## Minimum direct gaps of crystals that contain oxygen

I ran B1WC calculations in VASP for 8 crystals that contain oxygen. The table gives their minimum direct gaps. Before these calculations, the structures were relaxed with HSE06. Mean atomic mass needs no calculation here. The formula alone gives it. Calculations like these do not show whether all of these crystals can be made. Some of them exist only on paper.

| crystal | structure | mean atomic mass (u) | minimum direct gap (eV) |
|---|---|---|---|
| HfO2 | Pca2_1 | 70.2 | 6.058 |
| Cd2SnO4 | Pbam | 58.2 | 1.869 |
| Ba2ZrSnO6 | P4/mmm | 58.1 | 4.131 |
| ScVO4 | I4_1/amd | 26.6 | 4.078 |
| HfCdO3 | R-3 | 67.8 | 4.490 |
| Ba2ZrGeO6 | P4/mmm | 53.5 | 3.546 |
| Ba2LaTaO6 | R-3 | 69.1 | 5.127 |
| SiO2 | P6_3/mmc | 20.0 | 7.208 |

SiO2 comes out with the largest minimum direct gap, 7.208 eV. At the other end is Cd2SnO4, with 1.869 eV. In this set, the mean atomic mass doesn't follow the minimum direct gap in any clear direction. Ba2ZrSnO6 and ScVO4 have nearly the same minimum direct gap, 4.131 eV and 4.078 eV. Their mean atomic mass differs clearly, 58.1 u against 26.6 u.